The minimum optical phonon frequency, maximum zone-centre phonon frequency without LO shift, band gap and formation energy shown here were obtained from LDA calculations in VASP for 6 crystals of four elements.

```
crystal             min. optical phonon at Γ (cm⁻¹)  max. phonon at Γ, no LO shift (cm⁻¹)  band gap (eV)  formation energy (eV/atom)
GaInAsP (R3m)                                 54.69                                   322           0.00                     -0.2264
ZrHfPb2O6 (P4/mmm)                          -133.57                                   789           2.35                     -2.8363
Al3In2As3P2 (R3m)                             39.93                                   432           0.80                     -0.3653
Ca2ZrSnO6 (P4/mmm)                          -234.28                                   873           3.67                     -3.0116
ZnPbTeSe (Pmm2)                              -77.39                                   217           0.00                     -0.2637
ScZnAlO4 (R3m)                               109.38                                   716           3.33                     -3.1307
```

Averaged over the 3 crystals that contain oxygen, the band gap was 3.12 eV. For the other crystals it was 0.27 eV. Crystals with a larger band gap tended to have a lower formation energy. Ca2ZrSnO6 and ScZnAlO4 went against this. With 3.67 eV, Ca2ZrSnO6 had a larger band gap than ScZnAlO4, which had 3.33 eV. Even so, the formation energy of Ca2ZrSnO6, -3.0116 eV/atom, was higher than that of ScZnAlO4, -3.1307 eV/atom.

With LDA, calculated band gaps tend to be smaller than measured ones. Some frequencies in the phonon table were listed as negative. These were imaginary frequencies, and they showed that the structure was not stable in the form we calculated. It should be kept in mind that calculations of this kind cannot tell whether every one of these crystals can be made. Some have only been proposed on paper.